### Crystals of space group Pm that contain carbon: lattice parameter b and volume per atom

Calculations with PBE in CP2K were carried out for 14 crystals of space group Pm that contain carbon. The table gives the resulting lattice parameter b and volume per atom.

| crystal | b (Å) | volume per atom (Å³) |
|---|---|---|
| Zr4Nb2C3N3 | 3.26 | 12.2 |
| HfTa2WMo2C6 | 3.14 | 11.0 |
| HfTa2W2MoC6 | 3.14 | 11.0 |
| Si3SnPbC3 | 3.25 | 16.4 |
| NbWCN | 3.03 | 11.7 |
| Si6GeC | 3.65 | 17.9 |
| Hf4Nb2C3N3 | 3.22 | 11.8 |
| Si5C3 | 3.18 | 12.8 |
| Ta2Nb4C3N3 | 3.01 | 11.2 |
| Ti4NbRuC3N3 | 3.06 | 10.2 |
| Zr3HfNb2C3N3 | 3.25 | 12.0 |
| Si6GeSn2PbC6 | 3.25 | 16.1 |
| Si2Ge3SnPbC | 4.03 | 23.7 |
| ZrHf3Nb2C3N3 | 3.23 | 11.9 |

- The largest lattice parameter b in the table belongs to Si2Ge3SnPbC, at 4.03 Å. The smallest belongs to Ta2Nb4C3N3, at 3.01 Å.
- A larger lattice parameter b generally goes together with a larger volume per atom in this table.
- Comparing HfTa2WMo2C6 with NbWCN gives a counterexample. The lattice parameter b is larger for HfTa2WMo2C6 (3.14 Å against 3.03 Å), while the volume per atom is smaller (11.0 Å³ against 11.7 Å³).
- Of the crystals in the table, 3 contain germanium. Their mean lattice parameter b is 3.64 Å, while that of the other crystals is 3.16 Å.